### Volume per atom and formation energy computed for crystals that contain tin

The table below lists the volume per atom and formation energy of 14 crystals that contain tin, calculated with PBE+rVV10L in VASP. The mean atomic mass column is derived from the formula of each crystal, not calculated.

```
crystal,structure,volume per atom (Å³),mean atomic mass (u),formation energy (eV/atom)
SnPb3Te4,Pm-3m,33.982,156,-0.369
AuSn3,Cu3Au type,24.527,138,-0.016
PtSnTe4,P3m1,28.584,137,-0.253
SnTeSe,P-3m1,29.311,108,-0.140
PtSnSe4,P3m1,24.393,105,-0.362
Sn2SeS,P2_1/m,25.732,87,-0.510
Zr3Ge4Sn,P-43m,29.424,85,0.311
TiSn2Se6,P-3m1,25.273,84,-0.585
Cu3Sn,Pmmn,14.403,77,-0.020
SnC,zinc blende,16.424,65,0.728
SnC,rock salt,13.662,65,1.149
Si3Ge4Sn,P-43m,23.686,62,0.069
SnP3,R-3m,21.026,53,-0.060
Sr2TiSnO6,P4/mmm,12.973,44,-2.759
```

- The volume per atom is largest for SnPb3Te4 and smallest for Sr2TiSnO6, at 33.982 Å³ and 12.973 Å³ respectively.
- A larger volume per atom mostly goes with a higher mean atomic mass in this table.
- The trend does not hold for every pair. Zr3Ge4Sn has the larger volume per atom (29.424 Å³ against 24.527 Å³), yet its mean atomic mass is lower than that of AuSn3 (85 u against 138 u).
- A further exception is Si3Ge4Sn. Its volume per atom is larger than that of Cu3Sn (23.686 Å³ against 14.403 Å³), yet its mean atomic mass is lower (62 u against 77 u).
- Averaged over the 3 crystals that contain tellurium, the volume per atom is 30.626 Å³, compared with 21.048 Å³ for the remaining crystals.